### Maximum gap near the Fermi level, distance to the site's neighbours and change in volume per atom of point defects in crystals that contain lead

The maximum gap near the Fermi level, distance to the site's neighbours and change in volume per atom given here for 8 point defects in crystals that contain lead come from rev-vdW-DF2 calculations in VASP.

```
crystal  crystal structure                      defect  max. gap near the Fermi level (eV)  mean distance to neighbours (Å)  change in volume (%)
Pb4Se3S               Pmm2                     16.7% I                               0.336                           3.2254                  3.82
PbSe             rock salt                     12.5% I                               0.275                           3.2599                  3.79
PbI2                P6_3mc                      25% Bi                               1.158                           3.1862                  1.16
CdPbSeS               P3m1  Tl-doped, cell of 36 atoms                               0.406                           2.9642                  0.78
PbS                 P6_3mc  Cl-doped, cell of 36 atoms                               0.273                           3.1475                 -0.05
HgPbS2                 R3m  Au-doped, cell of 28 atoms                               0.592                           2.5087                 -1.16
PbO                 P4/nmm  Ge-doped, cell of 32 atoms                               1.128                           2.0740                 -2.00
Sn2PbO3             P4/nmm  Bi-doped, cell of 24 atoms                               0.240                           2.2842                 -2.89
```

Where the change in volume per atom is larger, the distance to the site's neighbours is mostly larger as well. The tendency fails for Pb4Se3S with 16.7% I compared with PbSe with 12.5% I: change in volume per atom 3.82 % against 3.79 %, yet distance to the site's neighbours 3.2254 Å against 3.2599 Å, so its distance to the site's neighbours is smaller despite its larger change in volume per atom.